# Crystals of four elements: density of states near the Fermi level and net spin moment per atom

The 6 crystals of four elements in the table below were treated with LDA (VWN) in FLEUR, and their calculated density of states near the Fermi level and net spin moment per atom are listed. All calculations were carried out on structures relaxed beforehand with PBE+D3(BJ).

| crystal | structure | DOS within 0.2 eV of the Fermi level (states/eV per atom) | net moment per atom (μB) |
|---|---|---|---|
| VSnSe2S2 | P3m1 | 0.391 | 0.171 |
| VPtSe2S2 | P2/m | 0.488 | 0.193 |
| VPtSe2S2 | P-3m1 | 0.490 | 0.206 |
| VMoTe3S | P3m1 | 0.583 | 0.074 |
| NbVTeS3 | P3m1 | 0.728 | 0.106 |
| CrWAs2Cl2 | P-6m2 | 0.794 | 0.001 |

The density of states near the Fermi level broadly decreases as the net spin moment per atom increases across the table. This tendency is not without exceptions. VPtSe2S2 (P-3m1) has a larger net spin moment per atom than VSnSe2S2 (0.206 μB against 0.171 μB), yet its density of states near the Fermi level is higher (0.490 states/eV per atom against 0.391 states/eV per atom). Separating the table into the 3 crystals that contain selenium and the others gives mean densities of states near the Fermi level of 0.456 states/eV per atom and 0.702 states/eV per atom respectively.